Minimum direct gaps of crystals that contain selenium

HSE03 calculations in VASP supplied the minimum direct gaps of the 12 crystals that contain selenium in the following table. The structures used here come from an earlier relaxation carried out with PBEsol. The mean atomic mass is not a calculated result. It follows directly from the chemical formula.

| crystal | structure | mean atomic mass (u) | minimum direct gap (eV) |
|---|---|---|---|
| Pb3Te2Se | P-6m2 | 159.3 | 0.83 |
| ScAuSe2 | P3m1 | 100.0 | 0.60 |
| ZrHfSe4 | Pc | 97.6 | 1.24 |
| Ge2BiSbSe5 | Cm | 96.8 | 0.27 |
| Rb2Se | antifluorite | 83.3 | 2.92 |
| Ge6Te2Se3S | Cm | 80.0 | 0.45 |
| Li3TaTe2Se2 | Cmm2 | 76.9 | 2.91 |
| Mg3Te2Se | P-6m2 | 67.8 | 1.68 |
| Zn2Cd2SeS3 | P3m1 | 66.3 | 2.14 |
| CaZnSe2 | P3m1 | 65.8 | 2.26 |
| P2Se5 | Fdd2 | 65.3 | 1.09 |
| Li3TlSe2 | Cmme | 63.9 | 0.50 |

No clear relation between the minimum direct gap and the mean atomic mass appears in this table. The minimum direct gap ranges from 0.27 eV for Ge2BiSbSe5 to 2.92 eV for Rb2Se.